### Sheets that contain sulfur: mean nearest-neighbour distance and minimum direct gap

The table lists the mean nearest-neighbour distance and minimum direct gap of 10 sheets that contain sulfur, calculated with PBE+D3(BJ) in GPAW.

```
crystal	form	mean nearest-neighbour distance (Å)	minimum direct gap (eV)
WS3	2 layers	2.2065	1.07
MnReS4	single layer	2.2856	1.05
HfTiS6	2 layers	2.3006	0.33
AlInCdS4	single layer	2.3761	1.06
PtS2	parallel, S over a deeper S	2.3915	1.19
AlInS3	single layer	2.3994	2.06
WSeS	parallel, Se over S	2.4538	1.15
ZrS2	turned 180°, S over a deeper S	2.5567	1.63
SnS2	parallel, S over a deeper S	2.5802	1.75
ZrSeS	parallel, S over Zr	2.5979	1.15
```

The largest minimum direct gap belongs to AlInS3 (2.06 eV), the smallest minimum direct gap to HfTiS6 (0.33 eV). A larger minimum direct gap generally goes with a larger mean nearest-neighbour distance. AlInS3 and ZrSeS run against this tendency. AlInS3 has the larger minimum direct gap, 2.06 eV against 1.15 eV, but its mean nearest-neighbour distance, 2.3994 Å, is smaller than the 2.5979 Å of ZrSeS.